## Crystals of 5 elements: mean nearest-neighbour distance, effective electron mass and minimum direct gap

This table holds calculated values of the mean nearest-neighbour distance, effective electron mass and minimum direct gap for 9 crystals of 5 elements, obtained with LDA in SIESTA.

```
crystal        structure  mean nearest-neighbour distance (Å)  electron mass (mₑ)  minimum direct gap (eV)
NaIn2CuTe2Se2         C2                               2.5473               0.063                    0.350
CaCu2SnSe3S           Cm                               2.3954               0.129                    0.531
TiZnCu2Se2S2        Fmm2                               2.2863               1.074                    0.633
Zn2Cd2TeSeS2        Amm2                               2.4322               0.094                    0.684
Na2MgSnSe3S           Cm                               2.5411               0.227                    1.009
Mg2Cd2TeSeS2        Amm2                               2.5183               0.154                    1.116
Cr2Ag6BrClO8        P4mm                               2.0033               1.758                    1.276
Mg3Zn3TeSe3S2       P31m                               2.4198               0.135                    1.805
ZrHfTiSiO8            P2                               1.8674               0.922                    2.654
```

- Where the mean nearest-neighbour distance is larger, the effective electron mass is mostly smaller.
- Compared with CaCu2SnSe3S, Na2MgSnSe3S has a larger mean nearest-neighbour distance, 2.5411 Å against 2.3954 Å, but an effective electron mass that is larger, 0.227 mₑ against 0.129 mₑ.
- The mean nearest-neighbour distance ranges from 1.8674 Å for ZrHfTiSiO8 to 2.5473 Å for NaIn2CuTe2Se2.